### Calculated distance to the site's neighbours and change in volume per atom for point defects in crystals that contain tellurium

The distance to the site's neighbours and change in volume per atom shown here for 19 point defects in crystals that contain tellurium were obtained by calculation, with LDA as the method and CP2K 2026.2 as the program.

```
crystal	crystal structure	defect	mean distance to neighbours (Å)	change in volume (%)
Sb2Te3	R-3m	8.33% Bi, +3% biaxial strain in the (0001) plane	3.064	-0.47
Bi3SbTe6	R3m	5.56% As	2.822	-1.72
Ge2Sb2Te5	P-3m1	Bi-doped, cell of 36 atoms	2.974	-0.45
Mo4Te7S	P3m1	14.3% Cl	2.573	-3.50
Ga2TeSe	P-6m2	Zn-doped, cell of 32 atoms	2.532	-1.16
MgAg2SnTe4	I-42m	In-doped, cell of 40 atoms	2.824	0.66
Sb2Te2Se	P-1	As-doped, cell of 30 atoms	2.919	-0.89
Mo4Te5Se3	Pm	10% P	2.411	-2.29
BiSbTe2Se	Pm	12.5% P	2.685	-3.63
Ti2TeSe2S	P-3m1	25% P	2.376	-3.32
GaAgTe2	I-42d	6.25% As	2.457	-1.56
Sb2TeSe2	R3m	25% I, −1% biaxial strain in the (0001) plane	3.123	1.41
InTe	rock salt	Pb-doped, cell of 32 atoms	3.114	0.77
BiTe	P-3m1	Sn-doped, cell of 36 atoms	2.946	-0.55
Sc2Ge2Te5	P-3m1	S-doped, cell of 36 atoms	2.755	-1.63
Pb2Bi2Te5	P-3m1	25% Ga	2.776	-2.95
Cd2HgTe3	P3m1	Se-doped, cell of 24 atoms	2.659	-1.53
As2Te3	R-3m	Br-doped, cell of 35 atoms	3.048	-0.16
SiTe2	CdI2 type	Cd-doped, cell of 27 atoms	2.859	1.07
```

As a rule, though not a strict one, the crystals with a larger distance to the site's neighbours are also those with a larger change in volume per atom. One exception is Sb2Te3 with 8.33% Bi compared with Cd-doped SiTe2. Although the distance to the site's neighbours of Sb2Te3 with 8.33% Bi is larger, at 3.064 Å against 2.859 Å, its change in volume per atom of −0.47 % is smaller than the 1.07 % of Cd-doped SiTe2.